The table below lists the volume per atom and band gap of 7 crystals of space group P-3m1 that contain antimony. All values were calculated with LDA in GPAW 26.7.0.

| crystal | volume per atom (Å³) | band gap (eV) |
|---|---|---|
| CaHg2Sb2 | 27.2 | 0.00 |
| Bi2SbTe3 | 30.4 | 0.00 |
| Bi2SbS3 | 22.8 | 0.00 |
| BaCa2Sb2 | 36.3 | 1.05 |
| Bi2SbSe3 | 25.7 | 0.00 |
| Ba2TiSbS6 | 23.0 | 0.00 |
| Ca3Sb2 | 30.6 | 0.25 |

The band gap and the volume per atom mostly rise together in this table. At 36.3 Å³, the volume per atom of BaCa2Sb2 is the largest in the table. At the other end stands Bi2SbS3, with 22.8 Å³. The 3 crystals that contain calcium have a mean volume per atom of 31.4 Å³. The others average 25.5 Å³.